**Crystals that contain carbon: formation energy and volume per atom**

This table covers 10 crystals that contain carbon. For each, it gives the formation energy and volume per atom. We calculated them with PET-MAD-S 1.6 in UPET 0.3.1.

| crystal | structure | formation energy (eV/atom) | volume per atom (Å³) |
|---|---|---|---|
| TiV2C3 | P-3m1 | -0.749 | 9.34 |
| TiNbCN | R3m | -1.264 | 10.51 |
| Si3Ge4C | R3m | 0.309 | 19.07 |
| HfSi5Ge3C3 | P3m1 | 0.198 | 15.09 |
| Ga4In3TlC6 | Pm | 0.818 | 15.45 |
| WSi2C3 | P3m1 | 0.039 | 11.05 |
| Nb2W2CN3 | Cmmm | -0.478 | 10.68 |
| TiSi8SnC10 | R3m | -0.143 | 11.18 |
| TiSiC2 | P3m1 | -0.275 | 11.71 |
| ZrHfCN | Cm | -1.594 | 12.33 |

In most cases, a larger volume per atom comes with a higher formation energy. ZrHfCN and WSi2C3 go against this trend. ZrHfCN has the larger volume per atom of the two, 12.33 Å³ against 11.05 Å³. Yet its formation energy is lower: -1.594 eV/atom against 0.039 eV/atom.